### Crystals that contain gold and their density and volume per atom

The density and volume per atom of 8 crystals that contain gold follow. They were calculated with VASP 6.6.1, using PBE+D3(BJ). The mass column needs no calculation. The formula fixes it.

| crystal | structure | density (g/cm³) | mean atomic mass (u) | volume per atom (Å³) |
|---|---|---|---|---|
| CuAu3 | Cu3Au type | 17.12 | 164 | 15.9 |
| AuSn | NiAs type | 11.46 | 158 | 22.9 |
| RbAu | CsCl type | 6.96 | 141 | 33.7 |
| ZnAu | CsCl type | 14.05 | 131 | 15.5 |
| CuAu | P4/mmm | 15.08 | 130 | 14.3 |
| Ag3Au | Cu3Au type | 12.78 | 130 | 16.9 |
| MgAu | CsCl type | 10.75 | 111 | 17.1 |
| Cu3Au | Cu3Au type | 12.51 | 97 | 12.9 |

There is a negative tendency. Where the density is higher, the volume per atom is mostly smaller. An exception: CuAu3 has a higher density than Cu3Au (17.12 g/cm³ against 12.51 g/cm³). Its volume per atom is larger all the same (15.9 Å³ against 12.9 Å³). Why is CuAu3 denser than Cu3Au despite its larger volume per atom? The mean atomic mass of CuAu3 is 164 u. For Cu3Au it is 97 u. Density equals mean atomic mass divided by volume per atom, and the mass difference outweighs the volume difference. The volume per atom is largest for RbAu, 33.7 Å³, and smallest for Cu3Au, 12.9 Å³.